Table of maximum zone-centre phonon frequency without LO shift and volume per atom for crystals of space group Cm that contain tellurium

The table lists maximum zone-centre phonon frequency without LO shift and volume per atom for 9 crystals of space group Cm that contain tellurium, calculated at the PET-MAD-S 1.6 level with UPET 0.3.1.

```
crystal      max. phonon at Γ, no LO shift (cm⁻¹)  volume per atom (Å³)
Cd4Hg3Te6Se                                 167.1                34.400
Sn2Sb2Te5                                   133.5                33.956
Sn2Pb3Te4Se                                 117.8                33.266
Zn3Cd4Te6Se                                 200.8                31.255
Cd5HgTeSe5                                  185.6                30.023
ZnCd5TeSe5                                  205.1                28.696
Ge2Sn2Te3S                                  211.4                28.606
Cd4TeS3                                     283.5                27.579
Pt6Te5S                                     288.6                22.776
```

The volume per atom of Cd4Hg3Te6Se, 34.400 Å³, is the largest volume per atom listed, while that of Pt6Te5S, 22.776 Å³, is the smallest volume per atom. As a rule, though not strictly, the maximum zone-centre phonon frequency without LO shift falls as the volume per atom rises in this table. Cd4Hg3Te6Se and Sn2Pb3Te4Se go against this tendency: Cd4Hg3Te6Se has the larger volume per atom (34.400 Å³ against 33.266 Å³), yet its maximum zone-centre phonon frequency without LO shift is higher (167.1 cm⁻¹ against 117.8 cm⁻¹). Averaged over the 3 crystals that contain sulfur, the volume per atom is 26.320 Å³, compared with 31.933 Å³ for the rest.